### Results for films that contain phosphorus: surface energy and mean nearest-neighbour distance

The table below lists the surface energy and mean nearest-neighbour distance of 17 films that contain phosphorus. All values were calculated with PET-OMat-S in UPET 0.3.1.

```
crystal           crystal structure    film  surface energy (J/m²)  mean nearest-neighbour distance (Å)
TaNbAsP(010)                   Imm2   5.1 Å                   2.41                                 2.53
Al4GaP5(100)                    I-4  17.3 Å                   1.44                                 2.35
VNiP(110)              half-Heusler   5.7 Å                   1.26                                 2.31
AlGa2P3(100)                     C2   5.8 Å                   0.87                                 2.36
MoAsP(010)                   Cmc2_1  11.6 Å                   0.83                                 2.38
Al2AsP(11-20)                   R3m  13.9 Å                   0.77                                 2.39
AlGa4P5(11-20)                  R3m   7.7 Å                   0.77                                 2.36
Al4InAs2P3(010)                  Cm   6.0 Å                   0.76                                 2.40
Al2B3P5(010)                     Cm   3.4 Å                   0.73                                 1.97
Al3Ga2As3P2(100)               Imm2   8.0 Å                   0.71                                 2.39
Ga3As2P(11-20)                 P3m1   5.9 Å                   0.63                                 2.42
Ga2AsP(11-20)                   R3m   7.8 Å                   0.61                                 2.39
In3AsP2(11-20)                 P3m1   6.3 Å                   0.55                                 2.58
In4CdP4Se(11-20)                R3m   8.4 Å                   0.50                                 2.55
Li2AuP(0001)               P6_3/mmc  11.7 Å                   0.39                                 2.52
InP(001)                  rock salt  13.6 Å                   0.30                                 2.70
RbTiPBr2(11-20)               P-6m2   6.3 Å                   0.07                                 2.65
```

The surface energy ranges from 0.07 J/m² for RbTiPBr2(11-20) to 2.41 J/m² for TaNbAsP(010). In most cases, a larger mean nearest-neighbour distance goes together with a lower surface energy. Compare TaNbAsP(010) and Al2B3P5(010): the mean nearest-neighbour distance is larger for TaNbAsP(010) (2.53 Å as opposed to 1.97 Å), yet the surface energy of TaNbAsP(010) is higher, at 2.41 J/m² against 0.73 J/m². TaNbAsP(010) and In4CdP4Se(11-20) have nearly the same mean nearest-neighbour distance (2.53 Å and 2.55 Å), yet their values of surface energy differ clearly: 2.41 J/m² and 0.50 J/m².